The table below lists the maximum atomic spin moment and maximum gap near the Fermi level of 9 point defects in crystals that contain oxygen, all calculated with r2SCAN in the unnamed plane-wave code. The crystal structures were relaxed beforehand with PBEsol, not with the method used for these values.

| crystal | crystal structure | defect | max. spin moment of an atom (μB) | max. gap near the Fermi level (eV) |
|---|---|---|---|---|
| LiAl10CuO16 | P2/m | Al vacancy (site 2 of 5), cell of 27 atoms | 1.012 | 3.7 |
| Ba2LaTaO6 | C2/m | Ag-doped, cell of 40 atoms | 0.292 | 3.5 |
| ZrHfO4 | P-42_1m | Zr vacancy, cell of 23 atoms | 0.630 | 3.4 |
| KClO3 | P2_1/m | Cl vacancy, cell of 39 atoms | 0.299 | 2.7 |
| GeTe2O6 | P2_1/c | Cl-doped, cell of 36 atoms | 0.128 | 1.9 |
| Sr2TiGeO6 | Fm-3m | P-doped, cell of 40 atoms | 0.278 | 1.6 |
| K2TaSbO6 | Fm-3m | far pair of N dopants, cell of 40 atoms | 0.633 | 1.5 |
| ZrHf2TiO8 | C222 | N-doped, cell of 48 atoms | 0.591 | 1.4 |
| Hf2N2O | C2/m | Hf vacancy (next to 4 N and 3 O), cell of 29 atoms | 0.314 | 1.1 |

No crystal in the table has a maximum atomic spin moment above that of the Al vacancy in LiAl10CuO16 (1.012 μB) or below that of Cl-doped GeTe2O6 (0.128 μB). Knowing the maximum gap near the Fermi level of a crystal here does not tell you much about its maximum atomic spin moment.